## Calculated effective hole mass and lattice parameter a for crystals of space group I-42m that contain tellurium

Using the unnamed code with r2SCAN, the effective hole mass and lattice parameter a were calculated for 8 crystals of space group I-42m that contain tellurium. The table shows the results.

| crystal | hole mass (mₑ) | a (Å) |
|---|---|---|
| Al4GeSb2Te | 0.22 | 6.0834 |
| LiGa2CuTe4 | 0.26 | 6.0457 |
| Al2CuAgTe4 | 0.29 | 6.0932 |
| Mg2AlAuTe4 | 0.44 | 6.3705 |
| Mg2AlAgTe4 | 0.50 | 6.4322 |
| Mg2AlCuTe4 | 0.56 | 6.2299 |
| BaNa2SiTe4 | 0.73 | 8.0675 |
| Ca2AlAgTe4 | 2.18 | 6.6429 |

On the whole, the effective hole mass is larger where the lattice parameter a is larger. The tendency does not hold for Al4GeSb2Te and LiGa2CuTe4: Al4GeSb2Te has the larger lattice parameter a, 6.0834 Å against 6.0457 Å, but a smaller effective hole mass, 0.22 mₑ against 0.26 mₑ. Splitting the table, the 3 crystals that contain copper give a mean lattice parameter a of 6.1229 Å and the remaining ones 6.7193 Å. For Mg2AlCuTe4 6.2299 Å, Mg2AlAgTe4 6.4322 Å, Mg2AlAuTe4 6.3705 Å, where a single element moves down its group, the lattice parameter a shows no steady trend.